**Calculated maximum atomic spin moment and density of states near the Fermi level for crystals that contain palladium**

Calculations with WC in FLEUR gave maximum atomic spin moment and density of states near the Fermi level for 8 crystals that contain palladium, as tabulated below. The calculations used structures previously relaxed with PBEsol. The mean atomic mass column is derived from the formula and was not calculated.

<table>
<tr><th>crystal</th><th>max. spin moment of an atom (μB)</th><th>mean atomic mass (u)</th><th>DOS within 0.2 eV of the Fermi level (states/eV per atom)</th></tr>
<tr><td>Ni3Pd (Imm2)</td><td>0.717</td><td>70.6</td><td>1.94</td></tr>
<tr><td>CePdAs (P6_3/mmc)</td><td>0.796</td><td>107.2</td><td>2.13</td></tr>
<tr><td>Co3Pd (C2/m)</td><td>1.774</td><td>70.8</td><td>1.00</td></tr>
<tr><td>Co2PdPt (Pmmm)</td><td>1.871</td><td>104.8</td><td>1.14</td></tr>
<tr><td>Co4PdPt2Ru (P2/m)</td><td>1.878</td><td>104.2</td><td>1.30</td></tr>
<tr><td>Fe2PdPt (Pmmm)</td><td>2.903</td><td>103.3</td><td>0.63</td></tr>
<tr><td>MnFeNiPd (Pmm2)</td><td>3.337</td><td>69.0</td><td>0.87</td></tr>
<tr><td>MnCo2Pd5 (Cmmm)</td><td>3.550</td><td>88.1</td><td>0.94</td></tr>
</table>

At the top of the maximum atomic spin moment range is MnCo2Pd5 with 3.550 μB. At the bottom is Ni3Pd with 0.717 μB. In most pairs of crystals, the one with the higher density of states near the Fermi level has the smaller maximum atomic spin moment. Co4PdPt2Ru and Co3Pd run against this tendency. Co4PdPt2Ru has the higher density of states near the Fermi level, 1.30 states/eV per atom against 1.00 states/eV per atom, yet its maximum atomic spin moment is larger: 1.878 μB against 1.774 μB.